Computed values for films with (11-20) faces: surface energy and mean nearest-neighbour distance

For 8 films with (11-20) faces I ran AM05 calculations in SIESTA 5.4.2. The table shows the resulting surface energy and mean nearest-neighbour distance.

| crystal | crystal structure | film | surface energy (J/m²) | mean nearest-neighbour distance (Å) |
|---|---|---|---|---|
| AlP(11-20) | wurtzite | 9.6 Å | 0.861 | 2.3503 |
| Na3N(11-20) | P6/mmm | 6.6 Å | 0.456 | 2.3563 |
| TiRh(11-20) | R-3m | 5.9 Å | 2.094 | 2.5322 |
| InCu2Sb(11-20) | P-6m2 | 6.3 Å | 1.036 | 2.5644 |
| ZnTe(11-20) | wurtzite | 12.8 Å | 0.268 | 2.6261 |
| SbAs(11-20) | R3m | 8.1 Å | 0.404 | 2.7028 |
| HgCdTe2(11-20) | P3m1 | 9.2 Å | 0.191 | 2.7849 |
| ZrHf(11-20) | WC type | 7.9 Å | 2.061 | 2.9956 |

In this set, the surface energy and the mean nearest-neighbour distance don't seem to be connected in any obvious way. The mean nearest-neighbour distance ranges from 2.3503 Å for AlP(11-20) up to 2.9956 Å for ZrHf(11-20).